## Calculated net spin moments per atom for crystals of space group P4mm

This table lists the net spin moments per atom of 6 crystals of space group P4mm, calculated with rev-vdW-DF2 in VASP 6.6.1. The geometries used here were obtained from an earlier relaxation with PBEsol. The mean atomic mass is not a calculated result. It follows directly from the chemical formula.

| crystal | mean atomic mass (u) | net moment per atom (μB) |
|---|---|---|
| AlCoNiCu | 52.0 | 0.40 |
| Cr2Cu2AsP | 56.2 | 0.03 |
| Ti2Al5Co2Rh5 | 61.6 | 0.02 |
| Ti2Al5Cu2Rh5 | 62.3 | 0.01 |
| AlCoCuRu | 62.6 | 0.37 |
| MnFeNiPt | 91.1 | 1.81 |

No systematic connection between the net spin moment per atom and the mean atomic mass is apparent in these data. The net spin moment per atom ranges from 0.01 μB for Ti2Al5Cu2Rh5 to 1.81 μB for MnFeNiPt.